# Summary of density of states near the Fermi level and formation energy in crystals that contain hafnium

PBE calculations in Quantum ESPRESSO give the density of states near the Fermi level and formation energy shown below for 12 crystals that contain hafnium. The column of mean atomic mass needs no calculation, since the formula fixes it.

```json
[
  {"crystal": "Hf2Ti2TaN5", "structure": "R3m", "DOS within 0.2 eV of the Fermi level (states/eV per atom)": 0.36, "mean atomic mass (u)": 70.4, "formation energy (eV/atom)": -1.546},
  {"crystal": "ZrHf3N4", "structure": "C2/m", "DOS within 0.2 eV of the Fermi level (states/eV per atom)": 0.32, "mean atomic mass (u)": 85.3, "formation energy (eV/atom)": -1.741},
  {"crystal": "HfTa2V2C5", "structure": "Imm2", "DOS within 0.2 eV of the Fermi level (states/eV per atom)": 0.43, "mean atomic mass (u)": 70.2, "formation energy (eV/atom)": -0.600},
  {"crystal": "ZrHfCu6B", "structure": "P4mm", "DOS within 0.2 eV of the Fermi level (states/eV per atom)": 0.77, "mean atomic mass (u)": 73.5, "formation energy (eV/atom)": -0.017},
  {"crystal": "Hf4CN", "structure": "Cmmm", "DOS within 0.2 eV of the Fermi level (states/eV per atom)": 0.46, "mean atomic mass (u)": 123.3, "formation energy (eV/atom)": -0.952},
  {"crystal": "Hf2CuPt", "structure": "P4/mmm", "DOS within 0.2 eV of the Fermi level (states/eV per atom)": 0.77, "mean atomic mass (u)": 153.9, "formation energy (eV/atom)": -0.574},
  {"crystal": "ZrHf3C2N2", "structure": "P4mm", "DOS within 0.2 eV of the Fermi level (states/eV per atom)": 0.20, "mean atomic mass (u)": 84.8, "formation energy (eV/atom)": -1.412},
  {"crystal": "ZrHf2CrN4", "structure": "Pmm2", "DOS within 0.2 eV of the Fermi level (states/eV per atom)": 0.41, "mean atomic mass (u)": 69.5, "formation energy (eV/atom)": -1.381},
  {"crystal": "Hf2SiC", "structure": "R-3m", "DOS within 0.2 eV of the Fermi level (states/eV per atom)": 0.36, "mean atomic mass (u)": 99.3, "formation energy (eV/atom)": -0.736},
  {"crystal": "Hf3Sb", "structure": "P6_3/mmc", "DOS within 0.2 eV of the Fermi level (states/eV per atom)": 1.20, "mean atomic mass (u)": 164.3, "formation energy (eV/atom)": -0.212},
  {"crystal": "ZrHfNb3N5", "structure": "Imm2", "DOS within 0.2 eV of the Fermi level (states/eV per atom)": 0.40, "mean atomic mass (u)": 61.8, "formation energy (eV/atom)": -1.302},
  {"crystal": "MgHf", "structure": "WC type", "DOS within 0.2 eV of the Fermi level (states/eV per atom)": 0.73, "mean atomic mass (u)": 101.4, "formation energy (eV/atom)": 0.150}
]
```

Crystals whose density of states near the Fermi level is higher tend to have a higher formation energy as well. Compared with Hf2SiC, ZrHf2CrN4 has a higher density of states near the Fermi level (0.41 states/eV per atom, 0.36 states/eV per atom) and still a lower formation energy (-1.381 eV/atom, -0.736 eV/atom). Compared with MgHf, Hf3Sb too has a higher density of states near the Fermi level (1.20 states/eV per atom to 0.73 states/eV per atom) and yet a lower formation energy (-0.212 eV/atom to 0.150 eV/atom). The formation energy spans from -1.741 eV/atom for ZrHf3N4 to 0.150 eV/atom for MgHf. Crystals that contain nitrogen (6 in all) average -1.389 eV/atom in formation energy, against -0.331 eV/atom for the remaining ones.